## Debye temperature, volume per atom and longitudinal speed of sound calculated for crystals that contain cadmium

The following table gives Debye temperature, volume per atom and longitudinal speed of sound for 14 crystals that contain cadmium. The values were obtained with PET-OMAD-S+D3(BJ), as implemented in UPET 0.3.1. Mean atomic masses are obtained from the chemical formula, not from the calculations. Some of these crystals exist only on paper, and calculations of this kind do not show which of them can be made.

<table>
<tr><th>crystal</th><th>structure</th><th>elastic Debye temperature (K)</th><th>mean atomic mass (u)</th><th>volume per atom (Å³)</th><th>longitudinal speed of sound (km/s)</th></tr>
<tr><td>Be3CdSe3S</td><td>R3m</td><td>343.1</td><td>51.1</td><td>18.2</td><td>5.12</td></tr>
<tr><td>CdZnS2</td><td>P3m1</td><td>263.1</td><td>60.5</td><td>21.3</td><td>4.62</td></tr>
<tr><td>Mg3Zn2Cd3S8</td><td>Pm</td><td>265.3</td><td>49.8</td><td>21.8</td><td>4.88</td></tr>
<tr><td>Mg4CdS5</td><td>I-4m2</td><td>288.3</td><td>37.0</td><td>22.3</td><td>5.45</td></tr>
<tr><td>Cd6SeS5</td><td>Cm</td><td>196.5</td><td>76.1</td><td>24.5</td><td>4.01</td></tr>
<tr><td>Mg2ZnCdSe4</td><td>P3m1</td><td>204.9</td><td>67.8</td><td>24.8</td><td>4.05</td></tr>
<tr><td>MgZnCd2Se4</td><td>Amm2</td><td>202.4</td><td>78.8</td><td>25.3</td><td>3.88</td></tr>
<tr><td>LiInCd2Se4</td><td>I-42m</td><td>180.2</td><td>82.8</td><td>25.9</td><td>3.43</td></tr>
<tr><td>Zn3Cd2HgTe3Se3</td><td>P31m</td><td>170.0</td><td>103.4</td><td>27.1</td><td>3.35</td></tr>
<tr><td>CdSe</td><td>wurtzite</td><td>166.7</td><td>95.7</td><td>27.3</td><td>3.54</td></tr>
<tr><td>NaInCd2Se4</td><td>I-42m</td><td>145.5</td><td>84.8</td><td>28.1</td><td>3.34</td></tr>
<tr><td>Cd5Te2Se2S</td><td>R3m</td><td>166.8</td><td>100.7</td><td>28.7</td><td>3.46</td></tr>
<tr><td>MgZn3Cd4Te8</td><td>I-4m2</td><td>179.5</td><td>105.7</td><td>30.5</td><td>3.45</td></tr>
<tr><td>Cd2Hg2Te3S</td><td>Pm</td><td>139.2</td><td>130.1</td><td>30.7</td><td>3.03</td></tr>
</table>

Crystals with a higher Debye temperature mostly have a higher longitudinal speed of sound as well. LiInCd2Se4 and CdSe run against this tendency. The Debye temperature is 180.2 K for LiInCd2Se4 and 166.7 K for CdSe, but the longitudinal speed of sound of LiInCd2Se4, 3.43 km/s, is lower than that of CdSe, 3.54 km/s. The 4 crystals that contain tellurium have a mean longitudinal speed of sound of 3.32 km/s. For the others, the mean is 4.23 km/s.